We calculated the band gap, effective electron mass and mean nearest-neighbour distance of 9 crystals of 5 elements with PBEsol, using SIESTA 5.4.2. The results are listed below. The calculations do not tell us if every crystal here can be made. Some of them have not been made and exist only on paper.

| crystal | band gap (eV) | electron mass (mₑ) | mean nearest-neighbour distance (Å) |
|---|---|---|---|
| ZrHf2Si2SnO12 (C2) | 3.6 | 1.23 | 1.7696 |
| Li8H6BrClO6 (Pm) | 4.6 | 0.54 | 1.4653 |
| LuScSiGeO7 (P1) | 4.4 | 0.51 | 1.7715 |
| BaSrTiSnO6 (F-43m) | 2.9 | 0.46 | 2.1439 |
| Mg2Sc2AlGaO8 (Pm) | 3.5 | 0.44 | 1.9503 |
| Na3LiAgBr2Cl3 (Imm2) | 2.8 | 0.40 | 2.7585 |
| Hf2Si2GeSnN8 (Pm) | 1.4 | 0.36 | 1.8578 |
| Ba4ZrTiSn2O12 (I4/mmm) | 1.8 | 0.29 | 2.2028 |
| MgZn2HgSe2S2 (Ima2) | 1.1 | 0.11 | 2.4216 |

The mean nearest-neighbour distance ranges from 1.4653 Å for Li8H6BrClO6 to 2.7585 Å for Na3LiAgBr2Cl3. Crystals with a larger mean nearest-neighbour distance mostly have a smaller effective electron mass. The tendency does not hold for BaSrTiSnO6 and Hf2Si2GeSnN8. Although BaSrTiSnO6 has a larger mean nearest-neighbour distance (2.1439 Å against 1.8578 Å), its effective electron mass of 0.46 mₑ is larger than the 0.36 mₑ of Hf2Si2GeSnN8. Similar mean nearest-neighbour distances do not guarantee similar effective electron masses: ZrHf2Si2SnO12 has 1.7696 Å and 1.23 mₑ, LuScSiGeO7 has 1.7715 Å and 0.51 mₑ.